We calculated minimum direct gap, mean nearest-neighbour distance and surface energy for 9 films with (110) faces. The runs used PBEsol in GPAW. Results are in the table.

| crystal | crystal structure | film | minimum direct gap (eV) | mean nearest-neighbour distance (Å) | surface energy (J/m²) |
|---|---|---|---|---|---|
| ZnO(110) | zinc blende | 8.0 Å | 1.214 | 1.9163 | 1.06 |
| AlCuS2(110) | I-42d | 5.6 Å | 1.295 | 2.2240 | 0.58 |
| ZnS(110) | zinc blende | 15.2 Å | 2.283 | 2.2896 | 0.54 |
| TiSnSe4(110) | Imma | 10.4 Å | 0.462 | 2.5113 | 0.28 |
| MgSe(110) | zinc blende | 6.3 Å | 2.728 | 2.5190 | 0.53 |
| CuI(110) | zinc blende | 8.4 Å | 1.681 | 2.5303 | 0.16 |
| Cs2NaInCl6(110) | Fm-3m | 7.4 Å | 3.265 | 2.7247 | 0.19 |
| CdTe(110) | zinc blende | 11.5 Å | 1.308 | 2.7666 | 0.28 |
| KNaLi2Te2(110) | Pmma | 4.6 Å | 2.139 | 2.8146 | 0.32 |

- The mean nearest-neighbour distance ranges from 1.9163 Å for ZnO(110) to 2.8146 Å for KNaLi2Te2(110).
- Crystals with a higher surface energy mostly have a smaller mean nearest-neighbour distance.
- Compare KNaLi2Te2(110) and CuI(110). Surface energy: 0.32 J/m² and 0.16 J/m². Mean nearest-neighbour distance: 2.8146 Å and 2.5303 Å. So KNaLi2Te2(110) has the higher surface energy but the larger mean nearest-neighbour distance.